The table lists the mean nearest-neighbour distance, density and Fermi velocity of 11 crystals that contain cobalt, calculated with MS2 in GPAW. The mean atomic mass came from the formula, not from the calculations.

| crystal | structure | mean atomic mass (u) | mean nearest-neighbour distance (Å) | density (g/cm³) | mean Fermi velocity (×10⁵ m/s) |
|---|---|---|---|---|---|
| CoSi2 | fluorite | 38 | 2.31 | 5.033 | 7.7 |
| Ga2CoRu | Heusler | 75 | 2.54 | 9.897 | 7.5 |
| HfCo | CsCl type | 119 | 2.72 | 12.671 | 5.5 |
| CoPt | P4/mmm | 127 | 2.65 | 15.816 | 5.0 |
| AlCoAg | I4mm | 65 | 2.50 | 7.970 | 4.7 |
| AlCoCu | I4mm | 50 | 2.44 | 7.166 | 4.5 |
| NbCo2Ir | P4/mmm | 101 | 2.62 | 13.169 | 3.8 |
| TaCo2Ir | P4/mmm | 123 | 2.62 | 16.058 | 3.8 |
| CrCo2Ge | Heusler | 61 | 2.46 | 8.757 | 3.5 |
| TiCo2Ir | P4/mmm | 89 | 2.58 | 12.209 | 3.4 |
| AlCo | CsCl type | 43 | 2.45 | 6.308 | 2.7 |

For mean nearest-neighbour distance, the extremes were HfCo at 2.72 Å and CoSi2 at 2.31 Å. Crystals with a larger mean nearest-neighbour distance mostly had a higher mean atomic mass as well. A counterexample was HfCo compared with CoPt. Its mean nearest-neighbour distance of 2.72 Å exceeded the 2.65 Å of CoPt, but its mean atomic mass of 119 u was lower than the 127 u of CoPt.